The table lists 6 crystals of two elements together with their density of states near the Fermi level and Poisson's ratio. All values were calculated with PBE in GPAW 26.7.0.

```
crystal	structure	DOS within 0.2 eV of the Fermi level (states/eV per atom)	Poisson's ratio
InAu	rock salt	0.4	0.4310
ZnAg	CsCl type	0.2	0.3910
Li3Ag	Fm-3m	0.4	0.3657
Pd3Ir	Cu3Au type	1.5	0.3248
Sr3In	Fm-3m	0.8	0.3052
CaHg	CsCl type	0.6	0.2659
```

The highest density of states near the Fermi level in this set belongs to Pd3Ir, and the lowest density of states near the Fermi level belongs to ZnAg. Their values are 1.5 states/eV per atom and 0.2 states/eV per atom. On the whole, a higher density of states near the Fermi level goes with a lower Poisson's ratio in this table. A few crystals may not follow this. Pd3Ir and CaHg go against this tendency. Pd3Ir has the higher density of states near the Fermi level of the two (1.5 states/eV per atom and 0.6 states/eV per atom), but its Poisson's ratio of 0.3248 is higher than that of CaHg, which is 0.2659.